**Crystals that contain iodine, calculated maximum zone-centre phonon frequency without LO shift, volume per atom and band gap**

Table lists 7 crystals that contain iodine with maximum zone-centre phonon frequency without LO shift, volume per atom and band gap, calculated with PBE+D3(BJ) in SIESTA.

\begin{tabular}{lrrr}
\hline
crystal & max. phonon at Γ, no LO shift (cm⁻¹) & volume per atom (Å³) & band gap (eV) \\
\hline
RbK5I6 (C2/m) & 133.83 & 43.65 & 4.054 \\
CsSnI2Cl (Pmmm) & 119.92 & 41.64 & 1.753 \\
BiSbI6 (R3) & 155.58 & 40.82 & 2.114 \\
CaMgAsI (Pmm2) & 339.53 & 35.95 & 1.169 \\
RbLuAsI (R3m) & 170.67 & 33.22 & 2.036 \\
Cd2PI (R3m) & 299.90 & 31.11 & 0.239 \\
LuTlPI (R3m) & 264.30 & 30.20 & 1.593 \\
\hline
\end{tabular}

In most rows a higher maximum zone-centre phonon frequency without LO shift goes with a smaller band gap. Exception: BiSbI6 has the higher maximum zone-centre phonon frequency without LO shift (155.58 cm⁻¹ vs 119.92 cm⁻¹ for CsSnI2Cl), but its band gap is larger (2.114 eV vs 1.753 eV). Of all entries, CaMgAsI has the highest maximum zone-centre phonon frequency without LO shift and CsSnI2Cl the lowest (339.53 cm⁻¹ and 119.92 cm⁻¹).

Calculated with PBE+D3(BJ), band gaps tend to come out smaller than in measurement.